## Density and mean nearest-neighbour distance across crystals of space group P6_3/mmc

This table covers 8 crystals of space group P6_3/mmc. Their density and mean nearest-neighbour distance were calculated in VASP at the optB86b-vdW level. The mean atomic mass column is taken from the formulas rather than computed.

```
crystal   density (g/cm³)  mean nearest-neighbour distance (Å)  mean atomic mass (u)
ZrC                 5.605                                2.237                 51.62
MgZn2               5.266                                2.702                 51.69
Cr3Ge               7.827                                2.462                 57.15
Zn2Pb               9.244                                2.899                112.65
MoTe2               7.675                                2.729                117.05
Ga2InAu2           10.529                                2.678                129.64
InAu2              14.736                                2.805                169.59
Au                 18.686                                2.899                196.97
```

In this set, the density is highest for Au (18.686 g/cm³) and lowest for MgZn2 (5.266 g/cm³). Looking across the table, density and mean atomic mass mostly move together, a higher density usually meaning a higher mean atomic mass. ZrC runs against this trend: its density is higher than that of MgZn2 (5.605 g/cm³ against 5.266 g/cm³), yet its mean atomic mass, at 51.62 u, is lower than the 51.69 u of MgZn2. The volume per atom of MgZn2, 16.30 Å³, exceeds that of ZrC, 15.29 Å³. This is why MgZn2 is the less dense crystal, even with heavier atoms. Compare Cr3Ge and MoTe2. Their densities are close, 7.827 g/cm³ and 7.675 g/cm³, yet their mean atomic masses are 57.15 u and 117.05 u. For the 3 crystals that contain gold, the mean density is 14.650 g/cm³, compared with 7.123 g/cm³ for all other entries.